For 10 crystals that contain oxygen we have calculated the minimum direct gap and formation energy with PBEsol, using GPAW 26.7.0, and the results are collected in the following table. The mean atomic mass needs no calculation of this kind, since the formula determines it.

```
crystal     structure  minimum direct gap (eV)  formation energy (eV/atom)  mean atomic mass (u)
MnCdO3         I4/mcm                     0.28                     −1.3715                 43.07
HgPdO2         P2_1/c                     1.05                     −0.4218                 84.75
Nb2SnPb3O9      P-3m1                     1.50                     −1.8472                 71.34
Mg3ZnGe2O8       R-3m                     2.26                     −2.1870                 29.40
BaSrZrSnO6     P4/mmm                     2.27                     −2.8341                 53.09
HfSnPb2O6        P4mm                     2.53                     −2.0131                 80.76
ZrGe2SnO6          Pm                     2.80                     −1.8675                 45.12
Si2GeSnO8          P2                     2.93                     −2.1406                 31.29
BaSrTiSnO6       Pmmm                     2.96                     −2.7479                 48.75
Al4SiO8          C2/m                     4.55                     −2.9476                 20.31
```

The minimum direct gap tends to run against the formation energy. Crystals whose formation energy is higher mostly show a smaller minimum direct gap, though not in every case. One departure from the rule is found in ZrGe2SnO6, whose formation energy of −1.8675 eV/atom is higher than the −2.1870 eV/atom of Mg3ZnGe2O8, while its minimum direct gap of 2.80 eV is larger than the 2.26 eV of Mg3ZnGe2O8. Another departure concerns Si2GeSnO8 and BaSrZrSnO6. Although Si2GeSnO8 has the higher formation energy of the two, −2.1406 eV/atom as opposed to −2.8341 eV/atom, it shows the larger minimum direct gap: 2.93 eV against 2.27 eV for BaSrZrSnO6. The minimum direct gap spans a range from 0.28 eV for MnCdO3 up to 4.55 eV for Al4SiO8.